## Values of birefringence and band gap for crystals of two elements

This table covers 6 crystals of two elements. For each it gives birefringence and band gap, as calculated with r2SCAN+D3(BJ)-ATM using the unnamed code. The crystal structures used here were relaxed beforehand with r2SCAN.

| crystal | structure | birefringence, extraordinary less ordinary index | band gap (eV) |
|---|---|---|---|
| Al4C3 | R-3m | 0.20 | 1.7 |
| BeTe | zinc blende | 0.00 | 2.4 |
| La2O3 | P-3m1 | −0.03 | 4.2 |
| HfO2 | rutile | 0.12 | 4.5 |
| SiO2 | rutile | 0.05 | 6.5 |
| MgF2 | rutile | 0.01 | 8.1 |

Of these crystals, Al4C3 has the highest birefringence, at 0.20. La2O3 has the lowest birefringence, at -0.03. Sorting these crystals by band gap gives no clear order in birefringence.